# Crystals that contain tin and their density, mean nearest-neighbour distance and bulk modulus

Table entries give the density, mean nearest-neighbour distance and bulk modulus for 12 crystals that contain tin. These values come from MACE-MPA-0+D3(BJ) calculations carried out in MACE.

| crystal | structure | density (g/cm³) | mean nearest-neighbour distance (Å) | bulk modulus (GPa) |
|---|---|---|---|---|
| CaSn3Se4 | Pm-3m | 5.59 | 2.979 | 53.97 |
| Sn3Se2S4 | Cm | 5.09 | 2.606 | 36.92 |
| ZrSn2Se3S3 | Cm | 5.07 | 2.606 | 29.82 |
| HfSn2S6 | C2/m | 5.10 | 2.558 | 45.85 |
| MoSnS4 | P-6m2 | 4.88 | 2.507 | 59.44 |
| Zn4Sn4SbP7 | P1 | 4.75 | 2.422 | 74.50 |
| Li4Sn2S5O | Cm | 3.13 | 2.240 | 40.02 |
| BeSnS2 | Cm | 4.01 | 2.202 | 39.44 |
| SnC | zinc blende | 6.89 | 2.171 | 160.74 |
| HfAl2SnO6 | P4/mmm | 7.31 | 1.984 | 199.88 |
| SiGe2SnO8 | Pmmm | 5.90 | 1.867 | 219.28 |
| SnSiO4 | F-43m | 2.56 | 1.668 | 102.96 |

The bulk modulus ranges from 29.82 GPa for ZrSn2Se3S3 to 219.28 GPa for SiGe2SnO8. The table shows a tendency for the mean nearest-neighbour distance to decrease as the bulk modulus increases. The tendency does not hold for CaSn3Se4 and BeSnS2. Of the two, CaSn3Se4 has the higher bulk modulus, at 53.97 GPa compared with 39.44 GPa. Its mean nearest-neighbour distance, however, is larger: 2.979 Å compared with 2.202 Å.